Results for carbon-doped crystals that contain nitrogen: distance to the site's neighbours and change in volume per atom

For 17 carbon-doped crystals that contain nitrogen, the distance to the site's neighbours and change in volume per atom were computed with UPET using PET-OMAD-S. The values are collected in the table below.

| crystal | crystal structure | defect | mean distance to neighbours (Å) | change in volume (%) |
|---|---|---|---|---|
| TaNbVN3 | P3m1 | C-doped, cell of 24 atoms | 2.15 | 0.38 |
| CaN2 | I4/mmm | C-doped, cell of 24 atoms | 1.21 | 1.28 |
| Zr2Hf3N5 | R-3m | C-doped, cell of 30 atoms | 2.24 | 0.53 |
| WMoN2 | P6_3/mmc | C-doped, cell of 32 atoms | 2.15 | 0.19 |
| Ca4In2N | I4_1/amd | C-doped, cell of 28 atoms | 2.44 | 1.88 |
| WN | WC type | C-doped, cell of 36 atoms | 2.17 | 0.07 |
| ScInN2 | P2/m | C-doped, cell of 24 atoms | 2.27 | 0.99 |
| Zr3Hf2N5 | R-3m | C-doped, cell of 30 atoms | 2.25 | 0.53 |
| HfWN2 | P-6m2 | C-doped, cell of 36 atoms | 2.25 | 0.16 |
| B4PN3 | Pmm2 | C-doped, cell of 32 atoms | 1.63 | -4.03 |
| MoN | WC type | C-doped, cell of 36 atoms | 2.16 | 0.13 |
| TaNbN2 | P-6 | C-doped, cell of 36 atoms | 2.14 | 0.32 |
| TiN | rock salt | C-doped, cell of 32 atoms | 2.08 | 0.38 |
| Ti4MoN5 | C2/m | C-doped, cell of 30 atoms | 2.05 | 0.37 |
| TaMoN2 | P3m1 | C-doped, cell of 32 atoms | 2.15 | 0.30 |
| TiMoN | Imma | C-doped, cell of 30 atoms | 2.08 | 0.56 |
| TaNbN | P3m1 | C-doped, cell of 27 atoms | 2.16 | 0.40 |

Within this set, C-doped Ca4In2N shows the largest distance to the site's neighbours and C-doped CaN2 the smallest. The distance to the site's neighbours gives little indication of the change in volume per atom here.